### Calculated mean nearest-neighbour distance, c-axis phonon-limited resistivity at 300 K and basal-plane product of resistivity and mean free path of crystals of space group R-3m

The table lists the mean nearest-neighbour distance, c-axis phonon-limited resistivity at 300 K and basal-plane product of resistivity and mean free path of 10 crystals of space group R-3m, calculated with r2SCAN in the unnamed plane-wave code. The column for mean atomic mass is derived from the formula, not from the calculations.

```
crystal,mean nearest-neighbour distance (Å),mean atomic mass (u),c-axis phonon-limited resistivity at 300 K (μΩ cm),basal-plane product of resistivity and mean free path (×10⁻¹⁶ Ω m²)
TiVC2,2.1025,30.7,25.8,10.66
ZrNbC2,2.2769,52.0,20.7,11.31
YHfN2,2.3072,73.9,11.3,12.49
TiNiSi4,2.3540,36.5,21.3,24.25
Hf2AlC,2.4456,99.0,59.3,13.77
Cu,2.5208,63.5,1.9,6.71
V3Mo2,2.5953,68.9,13.1,7.83
Ru,2.6251,101.1,20.5,4.62
Sc2GeS,2.6897,48.7,29.7,31.06
Au,2.8898,197.0,3.8,8.31
```

A higher c-axis phonon-limited resistivity at 300 K generally goes with a larger basal-plane product of resistivity and mean free path, although not in every case. The tendency does not hold for Ru and Au. Although Ru has a higher c-axis phonon-limited resistivity at 300 K, 20.5 μΩ cm compared with 3.8 μΩ cm, its basal-plane product of resistivity and mean free path of 4.62 ×10⁻¹⁶ Ω m² is smaller than the 8.31 ×10⁻¹⁶ Ω m² of Au. The comparison of TiVC2 with YHfN2 also departs from the tendency. The c-axis phonon-limited resistivity at 300 K is 25.8 μΩ cm for TiVC2 and 11.3 μΩ cm for YHfN2, so it is higher for TiVC2. The basal-plane product of resistivity and mean free path of TiVC2, 10.66 ×10⁻¹⁶ Ω m², is nonetheless smaller than the 12.49 ×10⁻¹⁶ Ω m² obtained for YHfN2.